**Calculated maximum zone-centre phonon frequency without LO shift and volume per atom for crystals of space group Cmcm**

Calculations with SevenNet-0 in SevenNet were carried out for 18 crystals of space group Cmcm, and the resulting maximum zone-centre phonon frequency without LO shift and volume per atom are tabulated below.

| crystal | max. phonon at Γ, no LO shift (cm⁻¹) | volume per atom (Å³) |
|---|---|---|
| ThKCuS3 | 305 | 25.51 |
| CaSi | 294 | 23.71 |
| ThCuAgS3 | 299 | 21.59 |
| Rb2PbO3 | 548 | 21.43 |
| CuAgS | 276 | 19.27 |
| ScSi | 350 | 18.14 |
| Hf3Pt2Si3 | 435 | 16.93 |
| MoSiGe | 330 | 14.57 |
| Al3NiCuIr | 357 | 13.51 |
| CrBiO4 | 488 | 13.21 |
| NdCN2F | 2043 | 12.99 |
| AsPO4 | 1035 | 12.68 |
| NbPO4 | 963 | 11.57 |
| MnPO4 | 972 | 11.34 |
| TaPO4 | 972 | 11.27 |
| ScCN2F | 2072 | 10.90 |
| ZrGaH3 | 1441 | 10.23 |
| Cr2WB3 | 788 | 9.17 |

- The maximum zone-centre phonon frequency without LO shift ranges from 276 cm⁻¹ for CuAgS to 2072 cm⁻¹ for ScCN2F.
- The maximum zone-centre phonon frequency without LO shift mostly decreases as the volume per atom increases.
- An exception is NdCN2F: its volume per atom is larger than that of Cr2WB3 (12.99 Å³ against 9.17 Å³), yet its maximum zone-centre phonon frequency without LO shift is higher (2043 cm⁻¹ against 788 cm⁻¹).
- The tendency is likewise not followed by Rb2PbO3 when compared with MoSiGe. With 21.43 Å³ against 14.57 Å³, the volume per atom of Rb2PbO3 is larger, while its maximum zone-centre phonon frequency without LO shift of 548 cm⁻¹ is higher than the maximum zone-centre phonon frequency without LO shift of 330 cm⁻¹ found for MoSiGe.
- For CrBiO4 and NdCN2F, the volume per atom is almost the same (13.21 Å³, 12.99 Å³), whereas the maximum zone-centre phonon frequency without LO shift is clearly different (488 cm⁻¹, 2043 cm⁻¹).
- Averaged over the 4 crystals that contain copper, the maximum zone-centre phonon frequency without LO shift is 309 cm⁻¹. Over the other crystals it is 909 cm⁻¹.